This page collects 10 crystals of space group I-4m2 together with their minimum optical phonon frequency and phonon-limited resistivity at 300 K, which we calculated with PBEsol using the unnamed code.

```
crystal    min. optical phonon at Γ (cm⁻¹)  resistivity from phonons at 300 K (μΩ cm)
Zr2HfNbN4                           144.65                                         26
Zr2HfAlN4                            68.33                                         15
Cu2AgIr                             130.06                                         28
PdPtGe                              125.26                                          6
TiNbAl2                             178.77                                         30
TiCuAgRu                            140.21                                         27
TiCu2Ag                             143.36                                         34
TiAl2Ag                             156.36                                         29
HfTi2TaN4                           146.37                                         24
ZrHf2TaN4                           110.59                                         23
```

As a rule of thumb for this table, a higher minimum optical phonon frequency goes along with a higher phonon-limited resistivity at 300 K, though not in every case. One exception to this is HfTi2TaN4, which has a higher minimum optical phonon frequency than Cu2AgIr (146.37 cm⁻¹ against 130.06 cm⁻¹), yet its phonon-limited resistivity at 300 K of 24 μΩ cm is lower than the 28 μΩ cm of Cu2AgIr. TiAl2Ag and TiCu2Ag also go against the tendency. The minimum optical phonon frequency of TiAl2Ag is higher at 156.36 cm⁻¹, compared with 143.36 cm⁻¹ for TiCu2Ag, but its phonon-limited resistivity at 300 K is lower, 29 μΩ cm against 34 μΩ cm.